## Densities of states near the Fermi level across crystals that contain molybdenum, computed values

The values in the table are computed ones: the densities of states near the Fermi level of 13 crystals that contain molybdenum, from PBE runs in VASP. We did not relax the structures with the same method. They had been relaxed with r2SCAN before these calculations. Unlike the other columns, the mean atomic mass needs no calculation. It follows from the formula.

| crystal | DOS within 0.2 eV of the Fermi level (states/eV per atom) | mean atomic mass (u) |
|---|---|---|
| NbMoN2 (P-3m1) | 0.397 | 54.22 |
| AlMo3 (Pm-3n) | 0.445 | 78.71 |
| Ti3MoSi4 (Pm) | 0.587 | 43.99 |
| Ti2PtMoSi4 (Pm) | 0.656 | 62.39 |
| NbMo3N4 (P4/mmm) | 0.688 | 54.60 |
| Mo2N (rutile) | 0.721 | 68.64 |
| TiMoC (R3m) | 0.742 | 51.94 |
| Ru9Mo (P-6m2) | 0.865 | 100.56 |
| Ru3Mo2 (P-3m1) | 1.008 | 99.02 |
| CuRuMo2 (P4mm) | 1.041 | 89.13 |
| ZrMoSi (P-62m) | 1.064 | 71.75 |
| Pt3Mo2 (P-3m1) | 1.267 | 155.43 |
| Rh3Mo2 (P-3m1) | 1.352 | 100.13 |

The mean atomic mass and the density of states near the Fermi level broadly move together here. Where the mean atomic mass is higher, the density of states near the Fermi level is mostly higher too. Compare AlMo3 with TiMoC. Although AlMo3 has a higher mean atomic mass (78.71 u versus 51.94 u), its density of states near the Fermi level is lower (0.445 states/eV per atom versus 0.742 states/eV per atom). We see the same kind of deviation for Ru9Mo relative to ZrMoSi. Its mean atomic mass is higher (100.56 u, compared with 71.75 u for ZrMoSi), and still its density of states near the Fermi level is lower, at 0.865 states/eV per atom as opposed to 1.064 states/eV per atom.